Calculated transverse speed of sound and effective hole mass of crystals that contain germanium

Below, the transverse speed of sound and effective hole mass are listed for 10 crystals that contain germanium. These values were obtained from calculations with PBEsol in GPAW. The mean atomic mass is listed for reference. It follows from the formula and is not a result of the calculations.

```
crystal                mean atomic mass (u)  transverse speed of sound (km/s)  hole mass (mₑ)
Si3GeC2 (Cmc2_1)                       30.2                              5.50             0.6
HfGe2SnO8 (Cmm2)                       47.5                              3.91             1.7
GeSnO4 (P-42_1m)                       42.6                              4.04             1.4
CsGeI2F (P4/mmm)                       95.7                              1.77             0.1
MgGeN2 (I-42d)                         31.2                              4.22             0.5
Cd2SiGeP4 (I-4)                        56.2                              2.99             0.2
Be2GeSnP4 (I-4)                        41.7                              3.89             0.2
TiNiGe (half-Heusler)                  59.7                              3.66             0.9
SiGeSn2O8 (Imm2)                       38.8                              4.00             1.4
Ga2GeSe (I-42d)                        72.8                              2.49             0.1
```

Where the transverse speed of sound is higher, the mean atomic mass is mostly lower. Against this tendency, HfGe2SnO8 has a higher transverse speed of sound than Be2GeSnP4 (3.91 km/s against 3.89 km/s) and still a higher mean atomic mass (47.5 u against 41.7 u). Of all crystals listed, Si3GeC2 has the highest transverse speed of sound, at 5.50 km/s, and CsGeI2F the lowest, at 1.77 km/s.